**Crystals of four elements: mean nearest-neighbour distance and Drude plasma energy**

We calculated the mean nearest-neighbour distance and Drude plasma energy of 10 crystals of four elements. The method was PBE, and the program was VASP.

```
crystal    structure  mean nearest-neighbour distance (Å)  Drude plasma energy (eV)
NiAuSnBi        P3m1                                 2.69                     5.949
HfTiCN          P3m1                                 2.24                     4.207
TiCoCuRu        P4mm                                 2.55                     3.941
Zr2CrCN2       P-3m1                                 2.22                     4.780
NbW2CN2         P3m1                                 2.19                     4.233
HfNiRuSi2      I-4m2                                 2.44                     4.526
TiNbCN           R3m                                 2.17                     6.354
HfTaCN          P3m1                                 2.27                     3.693
InCuAuSn        P3m1                                 2.71                     7.241
GaInAsN         Pmm2                                 2.21                     2.967
```

Drude plasma energy and mean nearest-neighbour distance show no clear relation in this table.